Crystals of two elements and their formation energy and density of states near the Fermi level

The formation energy and density of states near the Fermi level of 20 crystals of two elements were calculated with r2SCAN in VASP, and the results are collected in the following table.

| crystal | formation energy (eV/atom) | DOS within 0.2 eV of the Fermi level (states/eV per atom) |
|---|---|---|
| NiMo2 (I4/mmm) | 0.258 | 1.382 |
| Ir3Pb (Cu3Au type) | 0.447 | 1.289 |
| La2Sb (I4/mmm) | −1.081 | 1.250 |
| V8Au (I4/mmm) | −0.068 | 0.960 |
| Ru3Mo2 (P-3m1) | 0.164 | 0.944 |
| Zr2Fe (I4/mcm) | 0.027 | 0.871 |
| V3Cu2 (I4/mmm) | 0.019 | 0.697 |
| VSi (Cmmm) | −0.324 | 0.641 |
| SrPt2 (cubic Laves) | −0.946 | 0.633 |
| MoSi (P2_13) | −0.320 | 0.627 |
| Sb3Te2 (R-3m) | −0.040 | 0.521 |
| AsTe (rock salt) | 0.143 | 0.496 |
| TiPd3 (Cu3Au type) | −0.661 | 0.495 |
| AuSn (R-3m) | −0.113 | 0.414 |
| LaPt2 (cubic Laves) | −1.175 | 0.362 |
| OsSe4 (C2/m) | −0.056 | 0.268 |
| GePb7 (P-43m) | 0.197 | 0.246 |
| Zn9Cd (Amm2) | 0.047 | 0.223 |
| Si2C (Imm2) | 0.057 | 0.125 |
| CrB4 (Pnnm) | −0.259 | 0.076 |

Among these crystals, Ir3Pb has the highest formation energy (0.447 eV/atom) and LaPt2 the lowest formation energy (−1.175 eV/atom). No clear relation between density of states near the Fermi level and formation energy is apparent in this table. A similar density of states near the Fermi level does not imply a similar formation energy: AsTe and TiPd3 agree closely in density of states near the Fermi level (0.496 states/eV per atom and 0.495 states/eV per atom), yet their formation energies are 0.143 eV/atom and −0.661 eV/atom.